Calculated band gap and effective electron mass of crystals of three elements

The table lists the calculated band gap and effective electron mass of 10 crystals of three elements, obtained with LDA in CP2K. All crystal structures were relaxed beforehand with PBEsol. Mean atomic masses are taken from the formulas, not from the calculations.

| crystal | structure | band gap (eV) | electron mass (mₑ) | mean atomic mass (u) |
|---|---|---|---|---|
| Rb3As5O9 | P31m | 2.8 | 0.6 | 46 |
| Si3N2O3 | Cmc2_1 | 2.8 | 0.6 | 20 |
| Cs2MnF4 | I4/mmm | 2.4 | 0.6 | 57 |
| Sn2OF2 | P4_2/nmc | 2.0 | 0.5 | 58 |
| Zn3SeS2 | P31m | 1.6 | 0.1 | 57 |
| Mg3CdO4 | Pm | 1.6 | 0.3 | 31 |
| Al2GaP3 | P3m1 | 1.5 | 0.3 | 36 |
| Al4AsP3 | R3m | 1.3 | 0.3 | 34 |
| Ag3AsS3 | R3c | 0.8 | 0.5 | 71 |
| Sc2GaN3 | C2/m | 0.6 | 0.3 | 34 |

For the 4 crystals that contain oxygen, the mean band gap is 2.3 eV, compared with 1.4 eV for the rest. As a tendency, a larger band gap is found together with a larger effective electron mass. One exception is Ag3AsS3, whose effective electron mass (0.5 mₑ) is larger than that of Zn3SeS2 (0.1 mₑ) while its band gap (0.8 eV) is smaller than that of Zn3SeS2 (1.6 eV).

With LDA, band gaps usually come out smaller than in measurements.